Here are 7 crystals of space group P6_3/mmc with their Fermi velocities, calculated with WC using FLEUR MaX-R8.1. The crystal structures were relaxed with PBEsol before these calculations. Only the mean atomic mass is not a result of the calculations, since it follows from the formula.

| crystal | mean Fermi velocity (×10⁵ m/s) | mean atomic mass (u) |
|---|---|---|
| FeSi | 2.77 | 42 |
| CuF | 1.52 | 41 |
| MoC | 4.01 | 54 |
| La | 2.98 | 139 |
| Co | 3.22 | 59 |
| Al | 13.00 | 27 |
| NbP | 4.33 | 62 |

Al has the highest Fermi velocity in the table, at 13.00 ×10⁵ m/s, and CuF the lowest, at 1.52 ×10⁵ m/s. As far as this table goes, knowing the Fermi velocity tells you little about the mean atomic mass.